## Fermi velocity, mean nearest-neighbour distance and density of crystals of two elements: calculated values

The following table presents the Fermi velocity, mean nearest-neighbour distance and density of 15 crystals of two elements, as calculated with PBEsol using Quantum ESPRESSO. The mean atomic mass given in the table is not a result of the calculations. It follows directly from the chemical formula.

| crystal | structure | mean Fermi velocity (×10⁵ m/s) | mean nearest-neighbour distance (Å) | mean atomic mass (u) | density (g/cm³) |
|---|---|---|---|---|---|
| ScSi | Cmcm | 4.304 | 2.58 | 36.5 | 3.44 |
| Al3Rh | R-3m | 5.971 | 2.60 | 46.0 | 5.06 |
| Al2Mo | I4/mmm | 3.093 | 2.67 | 50.0 | 5.51 |
| AlFe | CsCl type | 3.206 | 2.46 | 41.4 | 5.97 |
| AlNi | P4/mmm | 7.085 | 2.48 | 42.8 | 6.07 |
| VGa2 | P6/mmm | 2.792 | 2.53 | 63.5 | 7.48 |
| Al2Ir | P4/mmm | 8.420 | 2.54 | 82.1 | 8.09 |
| CrFe3 | P4/mmm | 2.251 | 2.42 | 54.9 | 8.34 |
| VNi3 | I4/mmm | 2.737 | 2.46 | 56.8 | 8.76 |
| CrFe3 | P-6m2 | 2.726 | 2.39 | 54.9 | 8.96 |
| FeCo3 | Pmmm | 3.249 | 2.44 | 58.2 | 9.11 |
| NiSn | CsCl type | 6.061 | 2.73 | 88.7 | 9.39 |
| NiCu | NiAs type | 3.393 | 2.47 | 61.1 | 9.44 |
| HfAs | rock salt | 8.434 | 2.68 | 126.7 | 10.93 |
| RhMo | P4/mmm | 7.333 | 2.71 | 99.4 | 11.59 |

The values of the mean nearest-neighbour distance span the interval between 2.39 Å, found for CrFe3 (P-6m2), and 2.73 Å, found for NiSn. Crystals with a larger mean nearest-neighbour distance generally have a higher Fermi velocity as well, although the relation is not strict.

One deviation concerns Al2Mo and AlNi. The mean nearest-neighbour distance is larger for Al2Mo, at 2.67 Å against 2.48 Å, but the Fermi velocity of Al2Mo, 3.093 ×10⁵ m/s, is lower than that of AlNi, 7.085 ×10⁵ m/s. Although the mean nearest-neighbour distance of VGa2 (2.53 Å) is close to that of Al2Ir (2.54 Å), the two crystals differ markedly in Fermi velocity: 2.792 ×10⁵ m/s against 8.420 ×10⁵ m/s.